**Calculated mean nearest-neighbour distance and in-plane Young's modulus of single layers that contain chlorine**

All of the numbers in the following table come from calculations with MACE-MPA-0, run in MACE. They give the mean nearest-neighbour distance and in-plane Young's modulus of 10 single layers that contain chlorine.

| crystal | mean nearest-neighbour distance (Å) | in-plane Young's modulus (N/m) |
|---|---|---|
| CdSiCl6 | 2.304 | 17.36 |
| ScFeCl6 | 2.450 | 19.40 |
| CdSnCl6 | 2.516 | 13.97 |
| FeCl3 | 2.410 | 5.88 |
| ZnCl2 | 2.505 | 14.46 |
| FeCl2 | 2.488 | 34.92 |
| InBiPCl | 2.796 | 24.18 |
| CdGeCl6 | 2.387 | 15.31 |
| ScCl3 | 2.512 | 19.92 |
| CrGaS2Cl2 | 2.402 | 65.84 |

Of all the crystals listed, InBiPCl has the largest mean nearest-neighbour distance (2.796 Å) and CdSiCl6 the smallest (2.304 Å). For these crystals, the mean nearest-neighbour distance varies without any clear link to the in-plane Young's modulus.